We calculate the Young's modulus, mean nearest-neighbour distance and density of 11 crystals of three elements with PET-OMAD-S, using UPET, and collect the results in the table below.

| crystal | structure | Young's modulus (GPa) | mean nearest-neighbour distance (Å) | density (g/cm³) |
|---|---|---|---|---|
| Mg3Cu3Bi4 | P-43m | 10 | 2.7471 | 6.956 |
| Li2AgBi | Pm-3m | 30 | 2.7971 | 7.439 |
| NaAgTe | P4/nmm | 31 | 2.9808 | 5.746 |
| Mg2TeSe | Cm | 33 | 2.6318 | 3.583 |
| Pb4TeS3 | Pm-3m | 62 | 3.0380 | 7.792 |
| TiSnS4 | Imma | 65 | 2.4518 | 3.876 |
| Zn2TeSe | Cm | 65 | 2.4891 | 5.584 |
| Si3Ge2Sn3 | R3m | 76 | 2.5151 | 4.703 |
| LaGa3Pt | I4mm | 81 | 2.6102 | 9.241 |
| Ta2SiGe | Immm | 169 | 2.5771 | 12.057 |
| Zr3Hf3N8 | Imm2 | 297 | 2.1047 | 8.322 |

Crystals with a larger mean nearest-neighbour distance mostly have a lower Young's modulus. The tendency does not hold for Pb4TeS3 and Mg3Cu3Bi4. With 3.0380 Å against 2.7471 Å, Pb4TeS3 has the larger mean nearest-neighbour distance, yet its Young's modulus (62 GPa) is higher than that of Mg3Cu3Bi4 (10 GPa). The table places Zr3Hf3N8 at one end of the Young's modulus range, with 297 GPa, and Mg3Cu3Bi4 at the other, with 10 GPa.